## Crystals that contain thorium: Poisson's ratio, transverse speed of sound, elastic constant C13 and longitudinal speed of sound

UPET 0.3.1 was used to calculate Poisson's ratio, transverse speed of sound, elastic constant C13 and longitudinal speed of sound at the PET-MAD-S 1.6 level for 10 crystals that contain thorium, and the table reports the values obtained.

```
crystal             Poisson's ratio  transverse speed of sound (km/s)  C13 (GPa)  longitudinal speed of sound (km/s)
ThBrN (P4/nmm)                0.204                              2.17      32.42                                3.56
ThNCl (P4/nmm)                0.268                              2.38      52.93                                4.22
ThLaRu6B4 (P6/mmm)            0.273                              3.27      90.81                                5.85
ThZn2 (P6/mmm)                0.279                              1.93      50.59                                3.49
ThRu3B2 (P6/mmm)              0.281                              3.17      86.28                                5.75
Th2Al (I4/mcm)                0.310                              1.59      38.30                                3.04
Th2Sn (I4/mcm)                0.321                              1.56      50.70                                3.05
Th2Zn (I4/mcm)                0.323                              1.55      46.42                                3.03
ThCu2Si2 (P4/nmm)             0.340                              2.25      92.18                                4.57
Th2Ag (I4/mcm)                0.346                              1.48      47.11                                3.04
```

On the whole, longitudinal speed of sound follows elastic constant C13. Entries with a higher elastic constant C13 mostly show a higher longitudinal speed of sound. The tendency does not hold for Th2Ag compared with ThBrN. Although the elastic constant C13 of Th2Ag is higher (47.11 GPa against 32.42 GPa), its longitudinal speed of sound, 3.04 km/s, is lower than the 3.56 km/s of ThBrN.